The work function and density of states near the Fermi level of films with (110) faces from calculation

The following table reports calculated values of the work function and density of states near the Fermi level for 16 films with (110) faces, obtained at the PBEsol level in Quantum ESPRESSO. The geometries entering these calculations stem from an earlier relaxation with PBE.

```
crystal,crystal structure,film,work function (eV),DOS within 0.2 eV of the Fermi level (states/eV per atom)
TiTaNbC3(110),I4mm,4.4 Å,3.550,0.40
Al2CoRu(110),Heusler,8.3 Å,4.849,0.87
HfTiSi4(110),F222,8.5 Å,4.171,0.60
TaC(110),rock salt,14.3 Å,4.163,0.38
Al2CoNi(110),Pmm2,8.7 Å,4.632,0.88
HfTiSi2(110),P2_1/m,15.1 Å,3.443,0.58
AlPt(110),P2_13,10.4 Å,4.664,0.37
TaReSi4(110),C2/m,9.0 Å,4.926,0.42
NiSi(110),Pnma,8.4 Å,4.675,0.34
MnFeNi(110),–,"8 Å, Fe at the surface",4.540,1.10
NiPdPt2(110),Pmmm,8.9 Å,5.510,1.74
Mn3Pt5Re2Sb5(110),–,"11 Å, Re at the surface",4.825,0.51
IrTe2(110),C2/m,9.3 Å,4.970,0.55
Nb(110),bcc,14.0 Å,4.632,1.43
TiAl(110),P4/mmm,12.0 Å,4.147,0.95
In(110),bcc,16.2 Å,3.975,0.56
```

No consistent connection between the work function and the density of states near the Fermi level emerges from these data. Of the crystals in the table, NiPdPt2(110) has the highest density of states near the Fermi level, at 1.74 states/eV per atom, while NiSi(110) has the lowest, at 0.34 states/eV per atom.